Here the distance to the site's neighbours, maximum gap near the Fermi level and maximum atomic spin moment of 6 point defects in crystals that contain yttrium are shown. Each value was calculated in VASP 6.6.1, with PBEsol as the method.

| crystal | crystal structure | defect | mean distance to neighbours (Å) | max. gap near the Fermi level (eV) | max. spin moment of an atom (μB) |
|---|---|---|---|---|---|
| Y2Ge2O7 | C2/m | Ca-doped, cell of 33 atoms | 2.3795 | 3.933 | 0.20 |
| YClO | P4/nmm | S-doped, −1.5% biaxial strain in the (001) plane, cell of 24 atoms | 3.2659 | 3.769 | 0.42 |
| YAlO3 | R32 | Zr-doped, cell of 40 atoms | 2.1643 | 3.605 | 0.48 |
| Y2ScInO6 | R3 | 25% Zn | 2.1627 | 3.563 | 0.11 |
| LuYTa2O8 | C2 | 12.5% F | 2.1150 | 3.366 | 0.40 |
| YScGa4N6 | Cm | 25% Zn | 1.9968 | 2.312 | 0.19 |

- The maximum gap near the Fermi level ranges from 2.312 eV for YScGa4N6 with 25% Zn to 3.933 eV for Ca-doped Y2Ge2O7.
- As a rule, crystals with a larger distance to the site's neighbours are seen to have a larger maximum gap near the Fermi level as well, although there are exceptions.
- The trend does not hold everywhere. Compared with Ca-doped Y2Ge2O7, S-doped YClO has a larger distance to the site's neighbours (3.2659 Å against 2.3795 Å), but its maximum gap near the Fermi level is smaller (3.769 eV against 3.933 eV).